The surface energy and density of states near the Fermi level given here for 12 films that contain aluminium were obtained by calculation, using r2SCAN as implemented in the unnamed code.

```
crystal,crystal structure,film,surface energy (J/m²),DOS within 0.2 eV of the Fermi level (states/eV per atom)
TiAl2W3C2(11-20),P3m1,7.5 Å,2.660,0.56
AlCo(110),CsCl type,8.0 Å,2.466,0.60
Al3Fe4(101),I4/mmm,8.7 Å,2.196,0.54
Ta6Al7(10-11),R-3m,13.1 Å,2.169,0.60
NbAl3(100),I4/mmm,3.8 Å,2.153,0.85
Y2AlRe2Sb(010),Amm2,6.3 Å,1.805,0.65
AlNi(110),CsCl type,12.1 Å,1.754,0.46
AlB2(10-11),P6/mmm,14.2 Å,1.496,0.08
AlCu(100),C2/m,4.0 Å,1.485,0.42
Al2Cu(110),antifluorite,12.3 Å,1.458,0.39
AlAu2(001),I4/mmm,17.4 Å,1.369,0.26
Zn2Al7(10-10),P-31m,8.5 Å,0.935,0.29
```

In most cases, a crystal whose density of states near the Fermi level is higher also has a surface energy that is higher, although there are exceptions. Compare NbAl3(100) with TiAl2W3C2(11-20). Although NbAl3(100) has the higher density of states near the Fermi level (0.85 states/eV per atom, against 0.56 states/eV per atom for TiAl2W3C2(11-20)), its surface energy of 2.153 J/m² is lower than the 2.660 J/m² of TiAl2W3C2(11-20).